### Calculated density of states near the Fermi level and work function of sheets that contain tantalum

Here we collect 7 sheets that contain tantalum together with their density of states near the Fermi level and work function. Every value was calculated with LDA, using GPAW with local orbitals. The crystal structures used here had been relaxed beforehand with PBE+D3(BJ).

\begin{tabular}{lrrr}
\hline
crystal & form & DOS within 0.2 eV of the Fermi level (states/eV per atom) & work function (eV) \\
\hline
HfTaSe4 & single layer & 0.38 & 5.1 \\
TaSnSe4 & 2 layers & 0.42 & 5.5 \\
TaSe2 & single layer & 0.80 & 5.6 \\
TaBiSe4 & 2 layers & 0.27 & 5.6 \\
TaMoSe4 & 4 layers & 0.55 & 5.7 \\
TaBiSe2S2 & single layer & 0.23 & 5.8 \\
TaS2 & 2 layers & 0.75 & 6.2 \\
\hline
\end{tabular}

The density of states near the Fermi level ranges from 0.23 states/eV per atom for TaBiSe2S2 up to 0.80 states/eV per atom for TaSe2. Knowing the work function of a crystal in this table tells us little about its density of states near the Fermi level.